Calculated net spin moment per atom and density of states near the Fermi level are given for 9 films with (110) faces. The calculations used LDA and were run in FLEUR. The calculations were performed on structures previously relaxed with PBEsol.

\begin{tabular}{lrrrr}
\hline
crystal & crystal structure & film & net moment per atom (μB) & DOS within 0.2 eV of the Fermi level (states/eV per atom) \\
\hline
Ni(110) & fcc & 7.3 Å & 0.646 & 1.9 \\
NiPt(110) & P4/mmm & 3.8 Å & 0.484 & 1.8 \\
Ni2AuPt(110) & – & 8 Å, Au at the surface & 0.368 & 1.6 \\
Co3Ni2Ru(110) & Pmmm & 8.1 Å & 0.921 & 1.6 \\
FeRu2Sn(110) & Heusler & 8.7 Å & 0.845 & 1.1 \\
FeNi(110) & P4/mmm & 7.0 Å & 1.638 & 1.1 \\
Fe5Cu2(110) & – & 14 Å, Cu at the surface & 1.519 & 1.0 \\
TiMnCo2(110) & – & 8 Å, Mn at the surface & 1.072 & 0.8 \\
Mn2CdSi(110) & P4/mmm & 7.7 Å & 1.165 & 0.7 \\
\hline
\end{tabular}

In general, the net spin moment per atom is smaller where the density of states near the Fermi level is higher. The relation is a tendency, not a rule. A counterexample is FeNi(110) against TiMnCo2(110): its density of states near the Fermi level is higher (1.1 states/eV per atom against 0.8 states/eV per atom), but its net spin moment per atom of 1.638 μB is larger than the 1.072 μB of TiMnCo2(110). One more exception is given by Ni(110) and Ni2AuPt(110). Although the density of states near the Fermi level of Ni(110) is higher (1.9 states/eV per atom compared with 1.6 states/eV per atom), the net spin moment per atom of Ni(110) is larger (0.646 μB compared with 0.368 μB).